### Log entry, crystals of space group Pm-3m: lattice thermal conductivity at 300 K, volume per atom and transverse speed of sound

This table holds the lattice thermal conductivity at 300 K, volume per atom and transverse speed of sound for 7 crystals of space group Pm-3m. None of it is measured: the numbers were computed with PBEsol, using Quantum ESPRESSO.

```
crystal  lattice thermal conductivity at 300 K (W/(m K))  volume per atom (Å³)  transverse speed of sound (km/s)
K3TeF                                               0.97                  28.3                             2.218
Sr3SbN                                              2.51                  27.0                             2.899
Li8Se3S                                             7.09                  16.9                             3.267
Ca3SbN                                              6.38                  22.2                             3.731
Li8SeS3                                             7.49                  15.7                             3.945
Mg3ZnO4                                            21.28                   9.5                             4.982
CaMg3O4                                            13.89                  10.7                             5.526
```

Ranking by volume per atom gives precisely the reverse of the ranking by lattice thermal conductivity at 300 K.